Calculated ionisation energy, surface energy, minimum direct gap and mean nearest-neighbour distance across films that contain indium

The table below lists the ionisation energy, surface energy, minimum direct gap and mean nearest-neighbour distance of 9 films that contain indium, all calculated with PBEsol in Quantum ESPRESSO.

| crystal | crystal structure | film | ionisation energy (eV) | surface energy (J/m²) | minimum direct gap (eV) | mean nearest-neighbour distance (Å) |
|---|---|---|---|---|---|---|
| AlInCu2O4(11-20) | R-3m | 6.1 Å | 4.6 | 0.860 | 0.37 | 1.8585 |
| InAs(110) | zinc blende | 10.7 Å | 4.9 | 0.550 | 0.62 | 2.6231 |
| AlIn5As6(010) | Cm | 6.4 Å | 5.0 | 0.597 | 0.73 | 2.5691 |
| AgInTe2(11-20) | R3m | 6.9 Å | 5.0 | 0.268 | 0.37 | 2.7252 |
| InP(110) | zinc blende | 8.3 Å | 5.2 | 0.680 | 1.26 | 2.5211 |
| Ga3InP4(010) | Cm | 9.8 Å | 5.3 | 0.796 | 1.29 | 2.3586 |
| AlIn3N4(11-20) | P3m1 | 8.6 Å | 5.4 | 1.388 | 0.62 | 2.0114 |
| ScInO3(0001) | R-3 | 14.4 Å | 6.3 | 1.228 | 2.95 | 2.0572 |
| GaInO3(100) | C2/m | 19.0 Å | 6.7 | 0.511 | 1.78 | 1.9047 |

- Crystals with a higher ionisation energy mostly have a larger minimum direct gap as well.
- Compare AlIn3N4(11-20) with InP(110). The ionisation energy is higher for AlIn3N4(11-20), 5.4 eV against 5.2 eV, and still the minimum direct gap of AlIn3N4(11-20) is smaller: 0.62 eV against 1.26 eV.
- On average, the ionisation energy comes to 5.9 eV for the 3 crystals that contain oxygen and to 5.1 eV for the rest.